We calculated the elastic constant C33, mean nearest-neighbour distance and elastic constant C11 of 10 crystals of space group R-3m with PET-OMat-S, running the calculations in UPET 0.3.1. The table gathers the results.

```
crystal     C33 (GPa)  mean nearest-neighbour distance (Å)  C11 (GPa)
FeW3              477                                2.696      428.2
Hf3Si3N8          471                                1.901      416.9
TaVB2             371                                2.198      424.3
Al3Co2Ni2         316                                2.464      210.2
Nb2Cu3Ag          225                                2.644      211.5
In2FeCu4Mo        209                                2.636      194.8
MnAl2Pt4Ru        194                                2.581      247.4
NbVSi2            183                                2.482      226.1
Ag3Pd3Sn2         117                                2.769      160.2
AuBiSe2            72                                2.880       77.7
```

There is a tendency here, though not a strict law. A higher elastic constant C11 generally goes with a higher elastic constant C33. Not every pair follows this rule. MnAl2Pt4Ru has a higher elastic constant C11 than Al3Co2Ni2 (247.4 GPa against 210.2 GPa), yet its elastic constant C33 is lower: 194 GPa against 316 GPa. NbVSi2 and In2FeCu4Mo break the trend as well: NbVSi2 has the higher elastic constant C11 (226.1 GPa against 194.8 GPa), yet its elastic constant C33 of 183 GPa is lower than the 209 GPa of In2FeCu4Mo. For elastic constant C33, the table runs from 72 GPa for AuBiSe2 up to 477 GPa for FeW3.